Values of work function and density of states near the Fermi level for 17 films that contain aluminium. They were calculated in the unnamed code with r2SCAN.

```
crystal            crystal structure                     film  work function (eV)  DOS within 0.2 eV of the Fermi level (states/eV per atom)
TiAl(110)                     P4/mmm                    4.0 Å                4.01                                                      1.998
Ti4Al3(0001)                  P6_3/m                    4.5 Å                4.37                                                      1.472
Al3CoRu2(100)                   Cmmm                    4.1 Å                4.76                                                      1.149
Ti4Al(10-10)                       –  13 Å, Al at the surface                4.73                                                      0.856
TiAlRu2(110)                  P4/mmm                    6.4 Å                4.63                                                      0.798
Y2AlRe2Sb(010)                  Amm2                    8.4 Å                4.06                                                      0.542
Al4CoIr2(0001)                  R-3m                   19.9 Å                4.53                                                      0.502
ThLuAl6(11-20)                 P-6m2                    9.4 Å                3.77                                                      0.486
AlNiCu2(110)                   F-43m                    6.0 Å                4.90                                                      0.475
Al21Ag5Hg2(11-20)                  –  10 Å, Hg at the surface                4.27                                                      0.411
AlCu(100)                       C2/m                    6.0 Å                4.24                                                      0.401
ZrAl3(100)                    I4/mmm                   10.0 Å                4.34                                                      0.374
Al2Cu(100)                    I4/mcm                    9.1 Å                4.24                                                      0.366
Al2NiCu(110)                  P4/mmm                    4.1 Å                4.74                                                      0.340
Al2NiPt(100)                  I4/mmm                    8.3 Å                4.79                                                      0.333
AlCuAg(100)                     Imm2                    6.0 Å                3.89                                                      0.303
Al2Cu3Sn(100)                      –  11 Å, Sn at the surface                4.19                                                      0.258
```

Work function ranges from 3.77 eV for ThLuAl6(11-20) to 4.90 eV for AlNiCu2(110). No clear trend connects density of states near the Fermi level with work function for these crystals. Crystals that contain nickel number 3. On average their work function is 4.81 eV. For the remaining crystals it is 4.29 eV.